The table below lists the outward shift of the neighbours, defect formation energy and maximum gap near the Fermi level of 11 point defects in crystals that contain indium, all of which I calculated with PBEsol in the unnamed code.

\begin{tabular}{lrrrrr}
\hline
crystal & crystal structure & defect & mean outward shift of neighbours (Å) & defect formation energy (eV) & max. gap near the Fermi level (eV) \\
\hline
In4SbAsP2 & Pmm2 & As-on-In antisite (next to 2 P and 2 Sb), cell of 32 atoms & -0.04 & 1.3 & 0.31 \\
AlGa2InO6 & Cm & Ga vacancy (6-fold site), cell of 29 atoms & 0.28 & 9.1 & 1.59 \\
GaInN2 & P3m1 & N vacancy (site 2 of 6), cell of 35 atoms & -0.06 & 1.6 & 0.37 \\
GaInTeSe & – & Se-on-Te antisite, sheet, cell of 36 atoms & -0.03 & -0.7 & 0.53 \\
GaInO3 & R32 & Ga-on-In antisite, cell of 40 atoms & -0.12 & -0.7 & 1.56 \\
Y2GaInN4 & R-3m & In-on-Ga antisite, cell of 32 atoms & 0.07 & 0.4 & 1.79 \\
AlGaIn2N4 & P2\_1 & N vacancy (next to 1 Ga and 3 In), cell of 31 atoms & -0.10 & 1.7 & 1.61 \\
Sc2Zn2GaInO8 & Cm & Sc vacancy (site 2 of 2), cell of 27 atoms & 0.27 & 11.7 & 1.74 \\
Al2GaInN4 & Cm & Ga-on-In antisite (site 1 of 2), cell of 32 atoms & -0.15 & -1.4 & 1.86 \\
Ba3In2SeO5 & P4/mmm & Ba vacancy (12-fold site), cell of 32 atoms & 0.16 & 7.3 & 1.12 \\
AlGaIn2O6 & P-6m2 & Ga-on-In antisite, cell of 30 atoms & -0.13 & -0.4 & 1.70 \\
\hline
\end{tabular}

In general I found that a higher defect formation energy goes together with a larger outward shift of the neighbours, but not in every case. I noticed at least one case that does not fit. With 1.7 eV, the defect formation energy of the N vacancy in AlGaIn2N4 is higher than the -0.7 eV of the Se-on-Te antisite in GaInTeSe, but the outward shift of the neighbours of the N vacancy in AlGaIn2N4 is smaller, at -0.10 Å against -0.03 Å. The comparison of the N vacancy in GaInN2 with the In-on-Ga antisite in Y2GaInN4 breaks the tendency too: the N vacancy in GaInN2 has a higher defect formation energy, 1.6 eV rather than 0.4 eV, but an outward shift of the neighbours that is smaller, -0.06 Å rather than 0.07 Å. Of all the crystals in the table, the Sc vacancy in Sc2Zn2GaInO8 has the highest defect formation energy (11.7 eV) and the Ga-on-In antisite in Al2GaInN4 the lowest (-1.4 eV). The defect energies are for neutral defects, with atoms taken from or added to the pure elements.